### The band gaps of crystals of three elements from calculation

The table lists the band gaps of 12 crystals of three elements, calculated with r2SCAN+rVV10 in the unnamed code. The mean atomic mass is independent of the calculations, being determined by the formula.

| crystal | mean atomic mass (u) | band gap (eV) |
|---|---|---|
| HgCr2O4 (spinel) | 52.7 | 0.7 |
| KCdF3 (cubic perovskite) | 41.7 | 3.8 |
| LiBH4 (Ama2) | 3.6 | 5.8 |
| CsPbF3 (cubic perovskite) | 79.4 | 3.0 |
| Mg3PbO4 (Pm) | 43.0 | 1.8 |
| CsPbI3 (cubic perovskite) | 144.2 | 1.6 |
| CsSnBr3 (Pm-3m) | 98.3 | 0.5 |
| LiBH4 (P6_3mc) | 3.6 | 7.2 |
| CsPbBr3 (cubic perovskite) | 116.0 | 1.9 |
| YBeCl5 (P4/mmm) | 39.3 | 2.5 |
| CsPbCl3 (cubic perovskite) | 89.3 | 2.3 |
| NH4Br (P4/nmm) | 16.3 | 4.9 |

Crystals with a larger band gap tend to have a lower mean atomic mass. The trend does not hold for CsPbBr3 relative to HgCr2O4. The band gap is larger for CsPbBr3 (1.9 eV) than for HgCr2O4 (0.7 eV), while the mean atomic mass is higher for CsPbBr3 (116.0 u) than for HgCr2O4 (52.7 u). Of the crystals listed, 3 contain hydrogen. Their band gap averages 6.0 eV, that of the others 2.0 eV.